We calculated the mean nearest-neighbour distance and effective hole mass of 13 crystals of three elements with GFN1-xTB, using tblite, and collect the results here.

```
crystal,structure,mean nearest-neighbour distance (Å),hole mass (mₑ)
WMoSe4,P-6m2,2.55,0.68
SiGeC6,P-4m2,1.70,0.75
WMoS4,Pm,2.42,0.75
WMoS4,Cm,2.42,0.76
W3MoSe8,Imm2,2.53,0.76
SiGeC14,Imm2,1.60,0.81
AlB7P8,Fmm2,1.91,0.96
WMoSe4,Pmmn,2.54,1.09
WMoSe4,C2/m,2.53,1.12
Cu3I2Br,Cc,2.60,1.16
TiSi6C7,R3m,1.93,1.27
Si5GeN8,Pm,1.77,1.84
Si2GeN4,P2_1/m,1.77,2.07
```

In this table, Si2GeN4 has the largest effective hole mass, at 2.07 mₑ, and WMoSe4 (P-6m2) the smallest, at 0.68 mₑ. Sorting the crystals by mean nearest-neighbour distance does not put them in any recognizable order of effective hole mass. If we split the table, the 5 crystals that contain silicon come to a mean effective hole mass of 1.35 mₑ, compared with 0.91 mₑ for the remaining ones.